Crystals of space group P6_3mc that contain sulfur: calculated lattice parameter a, Young's modulus and elastic constant C11

I ran rev-vdW-DF2 calculations in VASP for 6 crystals of space group P6_3mc that contain sulfur, and the table below gives the lattice parameter a, Young's modulus and elastic constant C11 that came out of them.

```
crystal  a (Å)  Young's modulus (GPa)  C11 (GPa)
ZrS2     3.658                   54.2      132.9
PtS2     3.562                   73.9      174.1
TiS2     3.386                   57.4      134.6
MoTeS    3.348                   92.3      170.9
WTeS     3.347                   98.2      185.5
ReTeS    3.271                   69.3      127.6
```

The Young's modulus follows the elastic constant C11 fairly well, in the sense that crystals whose elastic constant C11 is higher mostly have a higher Young's modulus too. An example that does not follow the pattern is ZrS2, whose elastic constant C11 of 132.9 GPa exceeds the 127.6 GPa of ReTeS, while the Young's modulus of ZrS2 (54.2 GPa) is lower than that of ReTeS (69.3 GPa). WTeS comes out with the highest elastic constant C11 in the table (185.5 GPa), and ReTeS with the lowest elastic constant C11 (127.6 GPa).